PBEsol calculations performed in SIESTA provide the effective electron mass and minimum direct gap of the 12 crystals that contain oxygen collected here. All values refer to crystal structures that had been relaxed with r2SCAN in an earlier step. Calculations of this kind do not show whether all of these crystals can be made, and some of them exist only on paper.

```
crystal            structure  electron mass (mₑ)  minimum direct gap (eV)
LuYAl2O6                  R3                0.45                      4.2
CdCO3                   R-3c                0.59                      3.8
Ba2ZrSnO6             P4/mmm                0.39                      3.3
BaZrO3      cubic perovskite                0.47                      3.3
Ba2HfTiO6               Amm2                2.24                      3.0
AlInO3                   R3c                0.28                      2.4
KLiNb2O6                 R3m                1.84                      2.1
CrMoO6                  Amm2                0.90                      2.1
TaNb2AsO10                Pm                1.02                      2.0
Nb8Ag2O21               C2/m                1.48                      1.8
GaInO3                  Pnma                0.17                      1.7
LaTiNO2           I2_12_12_1                1.20                      1.3
```

No clear relation between minimum direct gap and effective electron mass is apparent in this table. Among the entries, 3 crystals contain niobium. Their mean effective electron mass is 1.45 mₑ, against 0.74 mₑ for the rest of the table.